# Distance to the site's neighbours and change in volume per atom of point defects in crystals that contain germanium

This table gathers calculated distance to the site's neighbours and change in volume per atom for 9 point defects in crystals that contain germanium. The calculations were done in VASP 6.6.1 with r2SCAN.

| crystal | crystal structure | defect | mean distance to neighbours (Å) | change in volume (%) |
|---|---|---|---|---|
| Si5Ge7 | R3 | 14.3% N | 2.0693 | -9.266 |
| SiGe2Sn3N8 | Pm | 16.7% V | 1.8652 | -1.938 |
| SiGe3Sn4 | P3m1 | Ag-doped, cell of 32 atoms | 2.5146 | -1.132 |
| PdPtSiGe | Pm | 12.5% Ga | 2.6775 | -0.299 |
| Pt8Si3Ge | C2/m | 11.1% Ga | 2.5282 | 0.303 |
| Ti2GeC | P6_3/mmc | 12.5% Al | 2.9270 | 0.397 |
| MgGeN2 | R-3m | Ag-doped, cell of 28 atoms | 2.2832 | 2.730 |
| NiRuSiGe | P2_1 | 25% Au | 2.7435 | 3.117 |
| Mo2Si3Ge | Amm2 | 16.7% In | 2.7518 | 5.742 |

As a rule of thumb for this table, the change in volume per atom is larger in crystals whose distance to the site's neighbours is larger. Not every pair fits. PdPtSiGe with 12.5% Ga has a distance to the site's neighbours of 2.6775 Å and Ag-doped MgGeN2 one of 2.2832 Å, so the distance to the site's neighbours of PdPtSiGe with 12.5% Ga is larger, but the change in volume per atom of PdPtSiGe with 12.5% Ga is smaller: -0.299 %, compared with 2.730 % for Ag-doped MgGeN2. Mo2Si3Ge with 16.7% In has the largest change in volume per atom here, 5.742 %, while Si5Ge7 with 14.3% N has the smallest change in volume per atom, -9.266 %.